Data brief: maximum atomic spin moment and gap between filled and empty levels of point defects in crystals that contain bismuth

Below are 9 point defects in crystals that contain bismuth with their maximum atomic spin moment and gap between filled and empty levels. All values were calculated with LAK using VASP. Each structure had first been relaxed with r2SCAN.

| crystal | crystal structure | defect | max. spin moment of an atom (μB) | gap between filled and empty levels (eV) |
|---|---|---|---|---|
| Cs2AgBiBr6 | Fm-3m | Te-doped, cell of 30 atoms | 0.5 | 0.000 |
| HfCoBi | half-Heusler | Fe-doped, cell of 24 atoms | 1.9 | 0.000 |
| BiSI | Pnma | Bi vacancy, cell of 23 atoms | 0.3 | 0.555 |
| ScAl2BiO6 | R3 | Sc vacancy, cell of 39 atoms | 0.2 | 0.136 |
| MnBi2Te4 | – | 12.5% Sn, sheet | 4.4 | 0.000 |
| BiFeO3 | R3c | Bi vacancy, cell of 29 atoms | 4.0 | 0.000 |
| ScBiO3 | R3c | Pb-doped, cell of 30 atoms | 0.2 | 0.612 |
| BiSbS3 | – | Sn-doped, sheet, cell of 20 atoms | 0.3 | 0.172 |
| InBi2SbTe4S2 | – | Bi-on-Te antisite (site 4 of 4), sheet, cell of 20 atoms | 0.3 | 0.240 |

Where the maximum atomic spin moment is larger, the gap between filled and empty levels is mostly smaller. For the Bi vacancy in BiSI and the Sc vacancy in ScAl2BiO6 the order is different: the Bi vacancy in BiSI has the larger maximum atomic spin moment (0.3 μB versus 0.2 μB), while its gap between filled and empty levels (0.555 eV) is larger than that of the Sc vacancy in ScAl2BiO6 (0.136 eV).